For 11 yttrium vacancies, outward shift of the neighbours, maximum shift of a host atom and defect formation energy were computed at the PET-OMat-S level using UPET 0.3.1 and are summarized in the table.

```
crystal,crystal structure,defect,mean outward shift of neighbours (Å),max. shift of a host atom (Å),defect formation energy (eV)
Li3YBi2,P-3m1,"Y vacancy, cell of 35 atoms",-0.09,0.284,3.143
YRuBi,half-Heusler,"Y vacancy, cell of 23 atoms",-0.09,0.087,2.860
YGa2,P6/mmm,"Y vacancy, cell of 23 atoms",-0.04,0.331,3.140
YGa2N3,P3m1,"Y vacancy, cell of 23 atoms",-0.03,1.670,4.817
YAl2,cubic Laves,"Y vacancy, cell of 23 atoms",-0.01,0.220,0.812
YNiBi,I-4m2,"Y vacancy, +2% biaxial strain in the (001) plane, cell of 23 atoms",0.03,0.094,3.393
YSc2InN4,Pmm2,"Y vacancy, cell of 31 atoms",0.11,0.197,8.901
EuY2Se4,I-42d,"Y vacancy, cell of 27 atoms",0.14,0.302,4.481
Y3AlGaN5,Cm,"Y vacancy (site 1 of 3), cell of 29 atoms",0.17,0.288,7.375
Y4AlInN6,P3m1,"Y vacancy (site 1 of 4), cell of 35 atoms",0.18,0.184,8.271
LaYAlGaO6,R3,"Y vacancy, cell of 39 atoms",0.26,0.286,11.764
```

In most cases the defect formation energy is higher where the outward shift of the neighbours is larger. Compared with the Y vacancy in Li3YBi2, the Y vacancy in YAl2 has a larger outward shift of the neighbours (-0.01 Å against -0.09 Å), while its defect formation energy is lower (0.812 eV against 3.143 eV). The outward shift of the neighbours averages -0.05 Å over the 3 entries that contain bismuth and 0.10 Å over all other entries.